### Calculated values of maximum gap near the Fermi level and substitution energy for tantalum-doped crystals

For 8 tantalum-doped crystals, the table gives the maximum gap near the Fermi level and substitution energy. The values come from calculations with PBE, carried out in GPAW 26.7.0.

```
crystal    crystal structure                             defect  max. gap near the Fermi level (eV)  substitution energy (eV)
WMoO6                   Amm2         Ta-doped, cell of 32 atoms                                1.35                    -1.013
NbTl3Se4               I-43m         Ta-doped, cell of 32 atoms                                2.11                     0.009
PtTe2                      –  Ta-doped, sheet, cell of 36 atoms                                0.30                     0.994
SiSnC2                  P3m1         Ta-doped, cell of 36 atoms                                0.64                    -0.371
KNbO3                    R3m         Ta-doped, cell of 35 atoms                                2.41                    -0.421
TiSiO4                  Cmmm         Ta-doped, cell of 24 atoms                                1.20                     0.762
NbAlFe2              Heusler         Ta-doped, cell of 32 atoms                                0.29                    -0.196
Zr2SiGeO8                I-4         Ta-doped, cell of 48 atoms                                3.52                     3.586
```

In these data, the maximum gap near the Fermi level and the substitution energy appear unrelated. The maximum gap near the Fermi level ranges from 0.29 eV for Ta-doped NbAlFe2 to 3.52 eV for Ta-doped Zr2SiGeO8. For the 4 crystals that contain oxygen, the mean maximum gap near the Fermi level is 2.12 eV. It is 0.83 eV for all other crystals. The defects are neutral. Their energies refer to atoms exchanged with the pure elements.